Table of band gaps for crystals of three elements

For this table I ran VASP with PBE0 on 16 crystals of three elements and took their band gaps from the output. The atomic positions and cells were taken from a prior PBE+D3(BJ) relaxation. The mean atomic mass is not something I calculated. It follows directly from the formula.

```
crystal   structure  mean atomic mass (u)  band gap (eV)
AlHO2          Pnnm                 15.00            8.7
Mg3H4O5       P-3m1                 13.08            6.5
MgZnBr4        C2/m                 68.22            5.4
LiScBr4        Cmmm                 61.92            4.1
Ge2CO2        I-4m2                 37.85            3.5
TiCl2F2        Cmmm                 31.35            3.3
Ga3InS4        P3m1                 56.53            2.8
TiPbI6           R3                127.06            2.3
SnSeS          C2/m                 76.58            2.0
ZrPtS4         P2/m                 69.09            1.9
Ga2TeSe       P-3m1                 86.50            1.8
W4Se3S5        P3m1                 94.38            1.7
Zn3In2S6       P3m1                 56.19            1.5
Zr2HfSe6      P-31m                 92.75            1.4
ZrPtSe4        P2/m                100.36            0.0
Hf2TeSe3     P2_1/m                120.25            0.0
```

- Split by whether they contain oxygen, the crystals give mean band gaps of 6.2 eV (those 3) and 2.2 eV (the rest).
- I see a general trend: a larger band gap usually comes with a lower mean atomic mass.
- TiPbI6 and Zn3In2S6 don't fit the trend. Although TiPbI6 has the larger band gap (2.3 eV versus 1.5 eV), its mean atomic mass is higher: 127.06 u against 56.19 u.
- The same happens with MgZnBr4 and TiCl2F2. The band gap is 5.4 eV for MgZnBr4 and 3.3 eV for TiCl2F2, so the band gap of MgZnBr4 is larger, and still the mean atomic mass of MgZnBr4 (68.22 u) is higher than that of TiCl2F2 (31.35 u).